For 11 crystals with the cubic perovskite structure, we calculated the mean nearest-neighbour distance and density with SevenNet-l3i5, using SevenNet 0.13.0, and the results are collected in the table below. No calculation is needed for the mean atomic mass, which follows from the formula of each crystal.

```
crystal  mean nearest-neighbour distance (Å)  density (g/cm³)  mean atomic mass (u)
CsSnI3                                  3.40              4.2                126.46
LiPbBr3                                 3.21              3.6                 90.77
SrRuSe3                                 2.73              5.5                 85.12
TaAgO3                                  2.17              8.7                 67.36
TiBiO3                                  2.14              8.2                 60.97
BaRuO3                                  2.20              7.1                 57.28
SrRuS3                                  2.58              4.4                 56.97
SrSnO3                                  2.23              6.1                 50.87
LaTiO3                                  2.14              6.3                 46.95
YTiO3                                   2.11              5.2                 36.95
AlCoO3                                  1.96              4.7                 26.78
```

There is a broad tendency for the mean nearest-neighbour distance to be larger in crystals whose mean atomic mass is higher. An exception is TaAgO3: its mean atomic mass is higher than that of SrRuS3 (67.36 u against 56.97 u), yet its mean nearest-neighbour distance is smaller (2.17 Å against 2.58 Å).